**Films that contain oxygen: surface energy, mean nearest-neighbour distance and minimum direct gap**

For 9 films that contain oxygen, the surface energy, mean nearest-neighbour distance and minimum direct gap were calculated with LDA using CP2K 2026.2, and the results are collected in the table below.

| crystal | crystal structure | film | surface energy (J/m²) | mean nearest-neighbour distance (Å) | minimum direct gap (eV) |
|---|---|---|---|---|---|
| Bi2SeO2(101) | I4/mmm | 11.1 Å | 0.604 | 2.35 | 1.325 |
| La2O3(0001) | P-3m1 | 6.0 Å | 0.959 | 2.40 | 3.932 |
| ScAsO4(110) | I4_1/amd | 9.5 Å | 1.078 | 1.76 | 3.398 |
| ZnO(110) | zinc blende | 6.4 Å | 1.222 | 1.89 | 1.373 |
| Ga2O3(0001) | R-3c | 6.7 Å | 1.273 | 1.86 | 3.147 |
| SnSiO4(010) | Cmmm | 6.4 Å | 1.304 | 1.83 | 1.837 |
| TiO2(001) | Pbcn | 12.2 Å | 1.550 | 1.83 | 2.408 |
| MgO(110) | zinc blende | 6.4 Å | 1.665 | 1.90 | 2.870 |
| Y2O3(0001) | R-3c | 10.0 Å | 1.779 | 2.14 | 2.621 |

Knowing the mean nearest-neighbour distance of a crystal in this table tells us little about its minimum direct gap. Of the crystals in the table, La2O3(0001) has the largest minimum direct gap (3.932 eV) and Bi2SeO2(101) the smallest minimum direct gap (1.325 eV). Compare ZnO(110) and MgO(110). Their mean nearest-neighbour distances are close, 1.89 Å and 1.90 Å, yet their minimum direct gaps are not: 1.373 eV for ZnO(110) against 2.870 eV for MgO(110).